Calculations with PBE in the unnamed code supply the band gap, bulk modulus, shear modulus and density of 11 crystals of space group Pnma, and these values make up the table below.

| crystal | band gap (eV) | bulk modulus (GPa) | shear modulus (GPa) | density (g/cm³) |
|---|---|---|---|---|
| HfSO5 | 4.24 | 105.1 | 31.69 | 4.24 |
| SrMgO2 | 3.52 | 65.9 | 44.72 | 4.21 |
| SrZnO2 | 2.11 | 90.2 | 49.91 | 5.41 |
| ScHO2 | 4.65 | 98.4 | 57.60 | 3.21 |
| PtSi | 0.00 | 172.7 | 67.35 | 12.05 |
| GaHO2 | 3.26 | 123.3 | 72.11 | 4.99 |
| YCoO3 | 0.35 | 196.8 | 93.07 | 6.21 |
| TiPtSi | 0.00 | 188.7 | 96.40 | 10.01 |
| HfPtSi | 0.00 | 190.7 | 101.51 | 13.66 |
| ZrPtSi | 0.00 | 183.9 | 101.66 | 10.51 |
| AlHO2 | 5.53 | 141.8 | 110.07 | 3.28 |

In most cases, the crystals whose density is higher are those whose band gap is smaller. Consider, as a counterexample, HfSO5 and SrMgO2. The density is 4.24 g/cm³ for HfSO5 and 4.21 g/cm³ for SrMgO2, whereas the band gap is 4.24 eV and 3.52 eV, so the band gap of HfSO5 is larger despite its higher density. The mean band gap is 3.38 eV among the 7 crystals that contain oxygen and 0.00 eV among the rest. With PBE, calculated band gaps generally come out smaller than measured ones. The volumes from PBE are usually a little larger than the measured values, and the densities correspondingly a little too low.